For 19 crystals of space group Pmm2 that contain germanium, the density and mean nearest-neighbour distance were calculated with r2SCAN. The calculations were run in the unnamed plane-wave code, and the results are collected in the table below. Do not count the mean atomic mass among the results. You can work it out from the formula.

| crystal | mean atomic mass (u) | density (g/cm³) | mean nearest-neighbour distance (Å) |
|---|---|---|---|
| Ba2MgInGe2 | 93.2 | 4.9 | 2.986 |
| CdAg5Ge2 | 99.6 | 9.3 | 2.858 |
| Au6GeSn | 171.6 | 15.5 | 2.851 |
| Sr2AlGaGe2 | 69.5 | 4.6 | 2.784 |
| Zn3Ag3Ge2 | 83.1 | 8.3 | 2.776 |
| Ta2SiGe | 115.7 | 11.8 | 2.675 |
| Ge2SnPb | 117.8 | 6.5 | 2.627 |
| TiWSiGe | 83.1 | 9.1 | 2.613 |
| ZrHf5Ni3Pt3Ge6 | 121.2 | 11.2 | 2.582 |
| SiGe2Sn | 73.0 | 4.9 | 2.493 |
| Ir2SiGe | 121.3 | 14.2 | 2.485 |
| NiIrSiGe | 87.9 | 11.1 | 2.425 |
| Ni2SiGe | 54.5 | 7.4 | 2.333 |
| SiGe4C3 | 44.3 | 5.1 | 2.056 |
| ZrHfGe2O6 | 51.1 | 6.1 | 2.046 |
| Zn2Cd2GePbO8 | 54.5 | 7.2 | 2.003 |
| ZrHf2GeO8 | 54.1 | 8.2 | 1.999 |
| ZrNbGe2O6 | 42.5 | 5.2 | 1.988 |
| HfSi3Ge2Sn2O16 | 37.6 | 6.3 | 1.835 |

- Start with the extremes. Ba2MgInGe2 has the largest mean nearest-neighbour distance in the table, at 2.986 Å. HfSi3Ge2Sn2O16 has the smallest, at 1.835 Å.
- Now compare mean atomic mass and mean nearest-neighbour distance. Crystals with a higher mean atomic mass mostly have a larger mean nearest-neighbour distance as well. This is a tendency, not a strict rule.
- The trend does not hold for every pair. Compare Ir2SiGe with Sr2AlGaGe2. The mean atomic mass of Ir2SiGe is 121.3 u, that of Sr2AlGaGe2 is 69.5 u. But the mean nearest-neighbour distance of Ir2SiGe is smaller, at 2.485 Å against 2.784 Å.